The mean nearest-neighbour distance, density of states near the Fermi level and surface energy shown here for 8 films with (0001) faces come from PBE calculations run in Quantum ESPRESSO 7.5.

| crystal | crystal structure | film | mean nearest-neighbour distance (Å) | DOS within 0.2 eV of the Fermi level (states/eV per atom) | surface energy (J/m²) |
|---|---|---|---|---|---|
| La(0001) | P6_3/mmc | 21.2 Å | 3.6544 | 1.6 | 0.7 |
| Pd(0001) | P6_3/mmc | 11.3 Å | 2.7877 | 2.4 | 1.3 |
| TiW4(0001) | R-3m | 13.8 Å | 2.6491 | 0.7 | 3.3 |
| Zn(0001) | hcp | 4.9 Å | 2.6254 | 0.3 | 0.4 |
| Ru(0001) | hcp | 10.6 Å | 2.6100 | 1.2 | 2.7 |
| Cu(0001) | hcp | 12.6 Å | 2.5602 | 0.4 | 1.3 |
| Al3Ni2(0001) | P-3m1 | 9.8 Å | 2.4237 | 0.2 | 1.7 |
| NbC(0001) | P6_3/mmc | 4.4 Å | 2.1488 | 0.5 | 1.9 |

The largest mean nearest-neighbour distance in the table belongs to La(0001) (3.6544 Å), the smallest to NbC(0001) (2.1488 Å). In most cases, the crystals whose density of states near the Fermi level is higher also have a larger mean nearest-neighbour distance. Not every pair follows this. For NbC(0001), the density of states near the Fermi level is higher than for Zn(0001) (0.5 states/eV per atom against 0.3 states/eV per atom), but the mean nearest-neighbour distance is smaller (2.1488 Å against 2.6254 Å).